### Crystals of space group Cm that contain carbon and their density of states near the Fermi level and formation energy

The table holds 9 crystals of space group Cm that contain carbon. It lists their density of states near the Fermi level and formation energy. Quantum ESPRESSO 7.5 was used to compute these with PBE. The mean atomic mass does not come from the calculations. The formula fixes it.

```
crystal    DOS within 0.2 eV of the Fermi level (states/eV per atom)  mean atomic mass (u)  formation energy (eV/atom)
Si6GeC                                                          0.03                 31.64                       0.168
Si4GeC                                                          0.07                 32.83                       0.194
GeSn2C                                                          0.09                 80.52                       0.564
Bi2SeC                                                          0.11                127.24                       0.640
Hf3NbC2N2                                                       0.31                 85.05                      −1.281
TaSi4C5                                                         0.31                 35.33                      −0.095
Ta2NbV2C5                                                       0.37                 61.67                      −0.559
Sc3CoBC3                                                        0.46                 30.08                      −0.480
TaNb2P2C                                                        0.62                 73.45                      −0.611
```

Crystals with a higher density of states near the Fermi level mostly have a lower formation energy. This is a tendency, not a strict rule. Compare Bi2SeC with Si6GeC. The density of states near the Fermi level is higher for Bi2SeC, at 0.11 states/eV per atom against 0.03 states/eV per atom. The formation energy of Bi2SeC, 0.640 eV/atom, is nevertheless higher than that of Si6GeC, 0.168 eV/atom. The density of states near the Fermi level ranges from 0.03 states/eV per atom to 0.62 states/eV per atom. The low end is Si6GeC. The high end is TaNb2P2C.